### Films that contain tin: minimum direct gap, electron affinity, ionisation energy and surface energy relative to the bulk and H2

Here we compare 8 films that contain tin. We calculate their minimum direct gap, electron affinity, ionisation energy and surface energy relative to the bulk and H2 with r2SCAN, using GPAW.

| crystal | crystal structure | film | minimum direct gap (eV) | electron affinity (eV) | ionisation energy (eV) | surface energy against bulk and H2 (J/m²) |
|---|---|---|---|---|---|---|
| Si3GeSn2(100) | Imm2 | 6.1 Å, H-capped | 1.05 | 3.6 | 4.7 | 0.191 |
| Si2Ge3Sn(100) | I-4m2 | 8.1 Å, H-capped | 1.07 | 3.4 | 4.5 | 0.274 |
| GeSn(10-10) | wurtzite | 7.5 Å, H-capped | 1.10 | 3.6 | 4.6 | 0.375 |
| Si4GeSn(11-20) | P3m1 | 8.1 Å, H-capped | 1.41 | 3.4 | 4.8 | 0.133 |
| Si2Sn(100) | I-4m2 | 4.1 Å, H-capped | 1.58 | 3.4 | 4.9 | 0.219 |
| Si3Ge2Sn(11-20) | P3m1 | 6.0 Å, H-capped | 1.72 | 3.2 | 4.9 | 0.197 |
| Si5Sn(11-20) | P3m1 | 4.0 Å, H-capped | 2.31 | 2.9 | 5.2 | 0.119 |
| Si3Sn(110) | C2/m | 7.7 Å, H-capped | 2.56 | 3.2 | 5.1 | 0.266 |

We find the largest minimum direct gap for Si3Sn(110), at 2.56 eV, and the smallest minimum direct gap for Si3GeSn2(100), at 1.05 eV. Where the minimum direct gap is larger, the ionisation energy tends to be higher too. The tendency fails for Si2Ge3Sn(100) against Si3GeSn2(100): the minimum direct gap of Si2Ge3Sn(100) is larger (1.07 eV versus 1.05 eV), and still its ionisation energy is lower (4.5 eV versus 4.7 eV). If we take the 5 crystals that contain germanium, their minimum direct gap averages 1.27 eV. The rest average 2.15 eV.